For 10 crystals of two elements, the density, formation energy and mean nearest-neighbour distance were calculated with MACE-MPA-0+D3(BJ) using MACE, and the results are given below. Unlike the other columns, the mean atomic mass is determined by the composition alone and does not come from the calculations.

\begin{tabular}{lrrrrr}
\hline
crystal & structure & density (g/cm³) & mean atomic mass (u) & formation energy (eV/atom) & mean nearest-neighbour distance (Å) \\
\hline
SiO2 & Pna2\_1 & 2.286 & 20.03 & -2.9897 & 1.6245 \\
SiO2 & P3\_121 & 2.630 & 20.03 & -3.0034 & 1.6240 \\
SiC & R3m & 3.217 & 20.05 & -0.3229 & 1.8864 \\
GeO2 & Ima2 & 3.006 & 34.88 & -1.7767 & 1.7566 \\
Ge3N4 & Fd-3m & 6.455 & 39.13 & -0.1306 & 1.9305 \\
ZnS & NiAs type & 5.056 & 48.72 & -0.6201 & 2.5200 \\
SnO2 & P4\_2/mnm & 6.766 & 50.24 & -1.9366 & 2.0743 \\
Lu2O3 & P-3m1 & 10.623 & 79.59 & -3.8793 & 2.2035 \\
SiSn7 & P3m1 & 5.533 & 107.38 & 0.0541 & 2.7214 \\
TaAs & I4\_1md & 12.521 & 127.94 & -0.5645 & 2.5913 \\
\hline
\end{tabular}

A tendency is seen for the mean nearest-neighbour distance to be larger where the mean atomic mass is higher. One deviation is found for GeO2 and SiC. The mean atomic mass is 34.88 u for GeO2 and 20.05 u for SiC, while the mean nearest-neighbour distance is 1.7566 Å and 1.8864 Å, so the mean nearest-neighbour distance of GeO2 is smaller despite its higher mean atomic mass. Among the listed crystals, the mean nearest-neighbour distance of SiSn7 is largest and that of SiO2 (P3_121) is smallest, with 2.7214 Å and 1.6240 Å respectively.